### Volume per atom and density of crystals that contain platinum

Listed here are 8 crystals that contain platinum with their volume per atom and density, as calculated with PBEsol in VASP.

```
crystal        structure  volume per atom (Å³)  density (g/cm³)
Co2PtRu2Si10         R3m                  14.0            6.276
Ni2Pt2Si3Ge           Pm                  13.8           10.015
HfPt2SnS8           C2/c                  21.0            6.222
CoCu3Pt4O8          R-3m                  10.7           11.251
AlGa7Pt4            Amm2                  17.2           10.406
NiPt3Si3Ge            Pm                  14.5           11.457
Pt3Ru         Cu3Au type                  14.6           19.544
Pt2Ge               Pnma                  15.3           16.721
```

Sorting the crystals by volume per atom brings no clear order into their density. The density of a crystal is its mean atomic mass in u divided by its volume per atom in Å³, times 1.6605 to give g/cm³. I find the highest density for Pt3Ru and the lowest for HfPt2SnS8, at 19.544 g/cm³ and 6.222 g/cm³ respectively.